The table below lists the volume per atom and density of 14 crystals of two elements, calculated with PBE in VASP 6.6.1. Mean atomic masses are listed for reference. They follow from the formulas rather than from the calculations.

| crystal | structure | volume per atom (Å³) | density (g/cm³) | mean atomic mass (u) |
|---|---|---|---|---|
| BeC2 | R-3m | 6.41 | 2.9 | 11.0 |
| W2B5 | R-3m | 8.45 | 11.8 | 60.2 |
| Be2B3 | P6/mmm | 8.69 | 1.9 | 10.1 |
| MgB2 | P6_3/mmc | 10.39 | 2.4 | 15.3 |
| Ru3B2 | C2 | 11.12 | 9.7 | 65.0 |
| Co4F | P6/mmm | 14.70 | 5.8 | 50.9 |
| TiAs3 | P6_3/mmc | 18.98 | 6.0 | 68.2 |
| ScAl2 | CdI2 type | 19.29 | 2.8 | 33.0 |
| RbAl3 | I4/mmm | 24.22 | 2.9 | 41.6 |
| AgBi | P4/mmm | 24.87 | 10.6 | 158.4 |
| Ge7Sn | P-4m2 | 25.40 | 5.1 | 78.4 |
| Sn2Te | P4/nmm | 30.50 | 6.6 | 121.7 |
| Mg2Br3 | P1 | 31.01 | 3.1 | 57.7 |
| BaSn2 | P-3m1 | 36.73 | 5.6 | 124.9 |

The mean atomic mass and the density move largely in step, and a higher density is found mostly among the crystals whose mean atomic mass is higher. Among the crystals that break the pattern are BaSn2 and W2B5, where a higher mean atomic mass for BaSn2 (124.9 u against 60.2 u) goes with a lower density (5.6 g/cm³ against 11.8 g/cm³). The atoms of BaSn2 are heavier than those of W2B5, yet BaSn2 is less dense. The explanation is the volume per atom, which is 36.73 Å³ for BaSn2 and only 8.45 Å³ for W2B5.